Calculated surface energy, ionisation energy and band gap of films with (010) faces

For 11 films with (010) faces, the surface energy, ionisation energy and band gap were computed with PBE in Quantum ESPRESSO, and the results appear in the table.

```
crystal	crystal structure	film	surface energy (J/m²)	ionisation energy (eV)	band gap (eV)
CaCl2(010)	Pnnm	16.2 Å	0.23	7.9	5.258
Sn3PbO8(010)	Cmmm	6.9 Å	0.71	7.6	0.593
YTaO4(010)	C2/c	11.1 Å	1.26	7.1	3.724
ZrTiO4(010)	P2_12_12	12.8 Å	1.04	6.7	2.767
Mg2CdHgTe4(010)	Cm	7.0 Å	0.25	5.4	1.628
Al2GaAsP2(010)	Imm2	7.9 Å	0.76	5.4	1.203
Ga4As3P(010)	Cm	8.0 Å	0.58	5.1	1.127
Al3Ga3Bi2SbAs3(010)	Cm	6.4 Å	0.45	4.8	0.172
Na2ZnGeO4(010)	C2/m	7.6 Å	0.76	4.3	1.334
Sc2BiN3(010)	Immm	7.2 Å	0.63	3.5	0.486
YScN2(010)	C2/m	5.0 Å	2.52	3.1	0.300
```

The ionisation energy and the band gap tended to go up together in this table. Not every pair followed this tendency. Sn3PbO8(010) had the higher ionisation energy (7.6 eV against 5.4 eV for Mg2CdHgTe4(010)), yet its band gap was smaller: 0.593 eV against 1.628 eV. At one end of the range was CaCl2(010), with an ionisation energy of 7.9 eV. At the other was YScN2(010), with 3.1 eV. For the 4 crystals that contain oxygen, the average ionisation energy was 6.4 eV. The remaining crystals averaged 5.0 eV.